### Phonon-limited hole mobility at 300 K, phonon-limited electron mobility at 300 K and density of crystals with the half-Heusler structure

We calculated the phonon-limited hole mobility at 300 K, phonon-limited electron mobility at 300 K and density for 6 crystals with the half-Heusler structure, using r2SCAN in VASP, and collected the results in the table that follows. Mobilities combine HSE06 bands (VASP) with GGA electron–phonon couplings (Quantum ESPRESSO).

```
crystal  hole mobility at 300 K (cm²/(V s))  electron mobility at 300 K (cm²/(V s))  density (g/cm³)
TaIrGe                                107.8                                   527.2             13.8
TiPdSn                                 56.8                                   141.6              7.7
TaAlPt                                275.3                                  1023.3             12.2
TiPtSi                                 64.9                                   233.4              8.9
ScAuGe                                758.2                                   197.2              8.6
HfRhAs                                227.8                                   415.6             10.8
```

The phonon-limited electron mobility at 300 K and the density go the same way on the whole, in that the higher the one, the higher the other, as a rule rather than without fail. The tendency does not hold for every pair. TaAlPt has the higher phonon-limited electron mobility at 300 K (1023.3 cm²/(V s) against 527.2 cm²/(V s) for TaIrGe), yet its density of 12.2 g/cm³ is lower than that of TaIrGe, at 13.8 g/cm³. Of all the crystals here, the density is highest for TaIrGe (13.8 g/cm³) and lowest for TiPdSn (7.7 g/cm³).